Calculated formation energy and Fermi velocity of crystals of space group Amm2

We report calculated formation energy and Fermi velocity for 13 crystals of space group Amm2. Calculations used PBEsol in VASP.

```
crystal   formation energy (eV/atom)  mean Fermi velocity (×10⁵ m/s)
NiCuBC                        0.3167                            3.36
FeCuBC                        0.3156                            2.52
CdCoB2                        0.2835                            2.97
LaNbCoAu                     −0.0051                            2.99
MnWSi2                       −0.1500                            2.57
GeSnSbCl                     −0.1576                            6.34
CdHgTeSe                     −0.2007                            7.21
LuNiC2                       −0.3797                            3.90
FeNiB2                       −0.3969                            3.01
ScNbSi2                      −0.4604                            3.25
La2AlSi                      −0.5791                            2.61
ScPt2W                       −0.5932                            2.95
ScVPt2                       −0.7284                            2.56
```

Among the listed crystals, Fermi velocity is highest for CdHgTeSe (7.21 ×10⁵ m/s) and lowest for FeCuBC (2.52 ×10⁵ m/s). Formation energy and Fermi velocity show no systematic correlation here.